The table gives the band gaps calculated for 10 crystals that contain barium. The calculations were performed with VASP at the r2SCAN level. Prior to these calculations, all structures were relaxed at the LDA level. Unlike the other columns, the mean atomic mass is determined by the composition alone and was not calculated.

| crystal | mean atomic mass (u) | band gap (eV) |
|---|---|---|
| Ba2TiSnO6 (P4mm) | 54 | 3.3 |
| BaZr2PbO6 (P4/mmm) | 62 | 3.9 |
| BaGe2Sn (Cmcm) | 100 | 0.0 |
| BaCaTi2O6 (Pm) | 37 | 2.5 |
| BaSrPb2O6 (P4/mmm) | 74 | 0.0 |
| BaTiO3 (cubic perovskite) | 47 | 2.2 |
| BaMnGe (P4/nmm) | 88 | 0.0 |
| BaPb3 (R-3m) | 190 | 0.0 |
| BaSrRuO4 (I4mm) | 56 | 0.0 |
| Ba2Sr2RuMoO8 (Amm2) | 55 | 0.2 |

The 3 crystals that contain titanium have a mean band gap of 2.7 eV, compared with 0.6 eV for the others. A larger band gap is generally accompanied by a lower mean atomic mass, although the trend is not strict. This tendency does not hold for BaZr2PbO6 and BaTiO3. Although BaZr2PbO6 has the larger band gap of the two (3.9 eV against 2.2 eV), its mean atomic mass, 62 u, is higher than that of BaTiO3, 47 u.